Calculated elastic constant C44, bulk modulus, lattice parameter a and elastic constant C11 for crystals of the Cu3Au type

The values in the table are computed ones: the elastic constant C44, bulk modulus, lattice parameter a and elastic constant C11 of 7 crystals of the Cu3Au type, from CHGNet 0.3.0 runs in the chgnet package.

| crystal | C44 (GPa) | bulk modulus (GPa) | a (Å) | C11 (GPa) |
|---|---|---|---|---|
| NbIr3 | 55.4 | 261.18 | 3.9346 | 299 |
| Mg3Sc | 16.9 | 46.95 | 4.5200 | 53 |
| NbCo3 | 93.1 | 211.31 | 3.6524 | 255 |
| Mg3Cd | 9.9 | 35.31 | 4.4505 | 41 |
| ZnAg3 | 21.1 | 89.83 | 4.0979 | 102 |
| NbRh3 | 68.7 | 237.25 | 3.9087 | 278 |
| MnPt3 | 31.3 | 152.16 | 3.9351 | 169 |

A lower elastic constant C44 is usually found in the crystals with a larger lattice parameter a, although not in every case. Compare Mg3Sc with Mg3Cd. Although Mg3Sc has a larger lattice parameter a (4.5200 Å versus 4.4505 Å), its elastic constant C44 is higher (16.9 GPa versus 9.9 GPa). Moving one element down its group gives the series NbCo3 3.6524 Å, NbRh3 3.9087 Å, NbIr3 3.9346 Å, and the lattice parameter a increases at every step.